Calculated volume per atom and Fermi velocity for a set of crystals of two elements

VASP 6.6.1 calculations with PBEsol+SOC give the volume per atom and Fermi velocity of the 8 crystals of two elements listed here.

| crystal | structure | volume per atom (Å³) | mean Fermi velocity (×10⁵ m/s) |
|---|---|---|---|
| GaTe | rock salt | 24.5 | 11.7 |
| InTe | rock salt | 29.3 | 10.1 |
| GaPd | CsCl type | 14.4 | 8.8 |
| LuH2 | fluorite | 10.2 | 7.1 |
| LaTe | rock salt | 32.6 | 6.5 |
| CdTe | rock salt | 27.1 | 5.4 |
| LaH2 | fluorite | 14.6 | 5.1 |
| CdSe | rock salt | 22.4 | 4.0 |

Here the Fermi velocity does not follow the volume per atom in any evident way. Among these crystals, GaTe shows the highest Fermi velocity and CdSe the lowest, with 11.7 ×10⁵ m/s and 4.0 ×10⁵ m/s.